### Summary of elastic constant C12, elastic constant C11, shear modulus and mean nearest-neighbour distance for elemental crystals

For 7 elemental crystals, the elastic constant C12, elastic constant C11, shear modulus and mean nearest-neighbour distance were calculated with optB86b-vdW, using VASP. The results are given in the table below.

```
crystal       C12 (GPa)  C11 (GPa)  shear modulus (GPa)  mean nearest-neighbour distance (Å)
Sn (diamond)         30      58.01                 20.5                                 2.86
Ge (I4/mmm)          39      90.37                 29.4                                 2.49
Si (diamond)         60     153.97                 62.0                                 2.36
Ti (fcc)            101     138.30                 36.7                                 2.88
C (diamond)         131    1045.82                514.9                                 1.55
Nb (bcc)            141     257.90                 29.2                                 2.86
Ru (hcp)            194     602.86                207.6                                 2.64
```

The shear modulus and the elastic constant C11 mostly move in the same direction. A crystal with a higher shear modulus usually also has a higher elastic constant C11. Comparing Ti with Nb shows an exception. The shear modulus of Ti is higher (36.7 GPa against 29.2 GPa), while its elastic constant C11 is lower (138.30 GPa against 257.90 GPa). Of the crystals in the table, C has the highest shear modulus, at 514.9 GPa, and Sn has the lowest, at 20.5 GPa.